### Density of states near the Fermi level and change in volume per atom for point defects in crystals that contain hafnium

The table lists the density of states near the Fermi level and change in volume per atom of 7 point defects in crystals that contain hafnium, calculated with PBE in CP2K 2026.2.

```
crystal    crystal structure                                        defect  DOS within 0.4 eV of the Fermi level (states/eV per atom)  change in volume (%)
ZrHfAl4C5                R3m                                       6.67% N                                                       0.10                  -0.8
Zr2Hf3C5                R-3m                                         20% N                                                       0.16                  -1.3
HfC                   I4/mmm  25% N, +1% biaxial strain in the (001) plane                                                       0.17                  -0.8
Hf3Ta2C5                Immm                                         10% B                                                       0.23                   1.0
Hf5Al2C3                R-3m                     N-doped, cell of 30 atoms                                                       0.27                  -0.7
Zr2HfN3                P-3m1                                       16.7% C                                                       0.29                   1.4
Hf3NbN4                Pm-3m                                      16.7% Zr                                                       0.38                   0.7
```

- In most cases, the change in volume per atom is larger where the density of states near the Fermi level is higher.
- One case against the trend: for Zr2Hf3C5 with 20% N the density of states near the Fermi level is 0.16 states/eV per atom and the change in volume per atom is -1.3 %, for ZrHfAl4C5 with 6.67% N the density of states near the Fermi level is 0.10 states/eV per atom and the change in volume per atom is -0.8 %. The higher density of states near the Fermi level here comes with the smaller change in volume per atom.
- Range of the change in volume per atom: from -1.3 % for Zr2Hf3C5 with 20% N to 1.4 % for Zr2HfN3 with 16.7% C.